This table holds the calculated density of states near the Fermi level, lattice parameter c and volume per atom of 11 crystals of the NiAs type. The calculations were done in VASP at the rSCAN level. Unlike the other columns, the mean atomic mass is simply worked out from the formula.

| crystal | DOS within 0.2 eV of the Fermi level (states/eV per atom) | mean atomic mass (u) | c (Å) | volume per atom (Å³) |
|---|---|---|---|---|
| PdTe | 0.52 | 117 | 5.729 | 21.8 |
| WN | 0.39 | 99 | 5.778 | 10.0 |
| NiTe | 0.61 | 93 | 5.291 | 18.2 |
| NiSb | 0.45 | 90 | 5.129 | 17.1 |
| GaAs | 0.40 | 72 | 6.274 | 19.1 |
| ZnSe | 0.08 | 72 | 6.119 | 18.9 |
| NiSe | 0.63 | 69 | 5.243 | 15.1 |
| ZrN | 0.32 | 53 | 5.649 | 12.5 |
| ZrC | 0.25 | 52 | 5.825 | 13.7 |
| SiGe | 0.34 | 50 | 5.800 | 17.9 |
| CrN | 0.69 | 33 | 5.103 | 8.0 |

Of all crystals here, CrN comes out with the smallest lattice parameter c, 5.103 Å. At the other end is GaAs, with 6.274 Å. In most cases, the crystal with the higher density of states near the Fermi level has the smaller lattice parameter c. GaAs and ZrN go against this tendency. With a density of states near the Fermi level of 0.40 states/eV per atom, GaAs is above ZrN (0.32 states/eV per atom), while the lattice parameter c of GaAs, 6.274 Å, is larger than that of ZrN, 5.649 Å. Averaged over the 3 crystals that contain nickel, the lattice parameter c is 5.221 Å. For the remaining crystals the mean is 5.785 Å.